Results for films with (110) faces: work function, density of states near the Fermi level and surface energy

The following table summarises the work function, density of states near the Fermi level and surface energy obtained so far for 14 films with (110) faces. Every value comes from a calculation with r2SCAN, run in VASP 6.6.1.

```
crystal        crystal structure    film  work function (eV)  DOS within 0.2 eV of the Fermi level (states/eV per atom)  surface energy (J/m²)
VO2(110)                P4_2/mnm  12.8 Å                 5.7                                                       0.29                    0.4
SnAs(110)              rock salt  16.2 Å                 4.7                                                       0.38                    0.5
ThSi2(110)              I4_1/amd   7.2 Å                 3.7                                                       0.48                    1.0
Li2InNi(110)               F-43m   6.5 Å                 3.7                                                       0.54                    1.0
YAg(110)               CsCl type   7.6 Å                 3.3                                                       0.88                    1.1
Ti2TaBi(110)              P4/mmm   4.9 Å                 4.2                                                       1.37                    1.3
RuO2(110)                 rutile   9.5 Å                 5.4                                                       0.68                    1.4
ScZn(110)              CsCl type   9.3 Å                 3.9                                                       1.21                    1.5
TiAlNi2(110)             Heusler   4.1 Å                 4.3                                                       1.02                    2.0
Ti2CuRu(110)              P4/mmm   8.6 Å                 4.3                                                       0.84                    2.1
TaMoN(110)                P4/nmm   4.3 Å                 3.8                                                       0.49                    2.4
Ta(110)                      bcc   7.0 Å                 4.9                                                       1.27                    2.5
TiTa4Mo5(110)             P4/mmm   9.0 Å                 4.7                                                       0.89                    2.7
NbO(110)                   Pm-3m   3.9 Å                 3.1                                                       0.78                    2.9
```

Of all the entries, VO2(110) shows the largest work function, namely 5.7 eV, and NbO(110) the smallest, namely 3.1 eV. Within this set, the surface energy does not follow the work function in any recognisable way.